Calculated mean nearest-neighbour distance, surface energy and band gap (method PBEsol, code GPAW 26.7.0) are tabulated for 10 films that contain lead.

\begin{tabular}{lrrrrr}
\hline
crystal & crystal structure & film & mean nearest-neighbour distance (Å) & surface energy (J/m²) & band gap (eV) \\
\hline
BaPb(001) & Cmcm & 7.2 Å & 3.318 & 0.554 & 0.00 \\
Pb3Te2Se(110) & I4/mmm & 9.5 Å & 3.042 & 0.262 & 0.61 \\
PbSe(001) & rock salt & 9.1 Å & 2.956 & 0.292 & 0.65 \\
SnPb5Se6(010) & C2/m & 19.3 Å & 2.925 & 0.421 & 0.00 \\
CdPbTe2(11-20) & R-3m & 8.8 Å & 2.851 & 0.289 & 0.48 \\
Y2Pd2Pb(100) & P4/mbm & 7.7 Å & 2.835 & 1.329 & 0.00 \\
Sn2PbSe3(11-20) & P-3m1 & 4.2 Å & 2.748 & 0.250 & 1.20 \\
SnPbSeS(11-20) & P3m1 & 4.1 Å & 2.679 & 0.232 & 1.35 \\
GePbSeS(100) & Pmn2\_1 & 8.0 Å & 2.581 & 0.278 & 0.84 \\
Si2PbC3(11-20) & P3m1 & 9.9 Å & 1.877 & 0.917 & 0.46 \\
\hline
\end{tabular}

Y2Pd2Pb(100) marks the upper end of the surface energy range with 1.329 J/m², and SnPbSeS(11-20) the lower end with 0.232 J/m². Crystals with a larger band gap tend to have a lower surface energy. Si2PbC3(11-20) and SnPb5Se6(010) do not follow this: Si2PbC3(11-20) has the larger band gap (0.46 eV against 0.00 eV), but its surface energy is higher (0.917 J/m² against 0.421 J/m²). The mean surface energy is 0.289 J/m² for the 6 crystals that contain selenium and 0.772 J/m² for all others.